# Crystals of the CdI2 type, minimum optical phonon frequency and lattice parameter a

The table lists the minimum optical phonon frequency and lattice parameter a of 14 crystals of the CdI2 type, calculated with PBE in GPAW.

```
crystal,min. optical phonon at Γ (cm⁻¹),a (Å)
V2C,213.48,2.899
Sc2C,204.33,3.320
NbMo2,197.08,4.515
TiMo2,188.79,4.429
TaMo2,160.64,4.511
Ti2O,160.47,2.980
BaSi2,134.42,4.082
NiRu2,104.43,2.659
Ta2N,98.58,3.103
VTe2,97.74,3.605
PdTe2,70.41,4.089
Al2Ge,61.57,2.956
LiAu2,34.97,2.905
Al2Tl,17.43,3.138
```

The minimum optical phonon frequency does not follow the lattice parameter a in any evident way in this table.